### Calculated density of states near the Fermi level, Fermi velocity and mean nearest-neighbour distance for crystals of space group P4/mmm

The table lists density of states near the Fermi level, Fermi velocity and mean nearest-neighbour distance for 14 crystals of space group P4/mmm. We compute every value with r2SCAN, running VASP.

<table>
<tr><th>crystal</th><th>DOS within 0.2 eV of the Fermi level (states/eV per atom)</th><th>mean Fermi velocity (×10⁵ m/s)</th><th>mean nearest-neighbour distance (Å)</th></tr>
<tr><td>GaCuS2</td><td>0.37</td><td>6.888</td><td>2.4732</td></tr>
<tr><td>CuMo</td><td>0.67</td><td>5.919</td><td>2.5748</td></tr>
<tr><td>MgPd</td><td>0.28</td><td>8.439</td><td>2.7336</td></tr>
<tr><td>GaCu2Ag</td><td>0.25</td><td>11.032</td><td>2.5734</td></tr>
<tr><td>TiIrRu2</td><td>1.00</td><td>3.711</td><td>2.7070</td></tr>
<tr><td>CuPbSe2</td><td>0.58</td><td>5.220</td><td>2.7910</td></tr>
<tr><td>FePt</td><td>0.61</td><td>5.361</td><td>2.6850</td></tr>
<tr><td>TiTaGe2</td><td>0.69</td><td>4.033</td><td>2.7785</td></tr>
<tr><td>TiRu2W</td><td>0.67</td><td>4.652</td><td>2.6409</td></tr>
<tr><td>ThPb</td><td>0.64</td><td>4.675</td><td>3.4346</td></tr>
<tr><td>Al2CuRh</td><td>0.28</td><td>7.399</td><td>2.5707</td></tr>
<tr><td>GaInBi2</td><td>0.49</td><td>10.151</td><td>3.2628</td></tr>
<tr><td>In2Rh</td><td>0.46</td><td>7.438</td><td>2.7475</td></tr>
<tr><td>Al2NiPt</td><td>0.36</td><td>7.937</td><td>2.5388</td></tr>
</table>

If we scan the density of states near the Fermi level column, TiIrRu2 comes out on top and GaCu2Ag ends up at the bottom. The table shows a clear tendency. Crystals whose density of states near the Fermi level is higher mostly have a Fermi velocity that is lower. Not every pair follows it. GaInBi2 has a density of states near the Fermi level of 0.49 states/eV per atom and Al2CuRh one of 0.28 states/eV per atom, but the Fermi velocity of GaInBi2 is 10.151 ×10⁵ m/s, which is higher than the 7.399 ×10⁵ m/s of Al2CuRh. CuMo and CuPbSe2 break the pattern too: CuMo has the higher density of states near the Fermi level (0.67 states/eV per atom against 0.58 states/eV per atom), yet its Fermi velocity is higher, 5.919 ×10⁵ m/s against 5.220 ×10⁵ m/s. Averaging the density of states near the Fermi level over the 3 crystals that contain titanium gives 0.79 states/eV per atom. Over the remaining crystals it gives 0.45 states/eV per atom.